**Calculated volume per atom, formation energy and density for crystals of space group Pmm2**

Listed here are 12 crystals of space group Pmm2 together with their volume per atom, formation energy and density, each obtained from a rev-vdW-DF2 calculation in VASP.

| crystal | volume per atom (Å³) | formation energy (eV/atom) | density (g/cm³) |
|---|---|---|---|
| AlFeAs2O6 | 11.648 | −1.51 | 4.69 |
| Cr2TeCl2O | 22.341 | −0.83 | 3.95 |
| Nb3MoSe8 | 21.576 | −0.81 | 6.45 |
| TaNbWMoSe8 | 21.284 | −0.72 | 7.71 |
| TaWMo2Se8 | 20.831 | −0.68 | 7.89 |
| NbReW2Se8 | 20.730 | −0.61 | 8.53 |
| FeNiSeS | 17.238 | −0.41 | 5.43 |
| VCuTeSe | 22.202 | −0.22 | 6.00 |
| W2Te3Se | 24.310 | −0.16 | 9.44 |
| CdGeCS | 18.064 | 0.26 | 5.27 |
| GaBPN | 16.459 | 0.44 | 3.17 |
| TiSi3C4 | 12.365 | 0.45 | 3.02 |

Across these crystals, knowing the density says little about the formation energy. At 0.45 eV/atom, the formation energy of TiSi3C4 is the highest listed, whereas that of AlFeAs2O6, at −1.51 eV/atom, is the lowest. It should be kept in mind that calculations like these cannot tell whether all of the crystals are realisable, and some have never been made.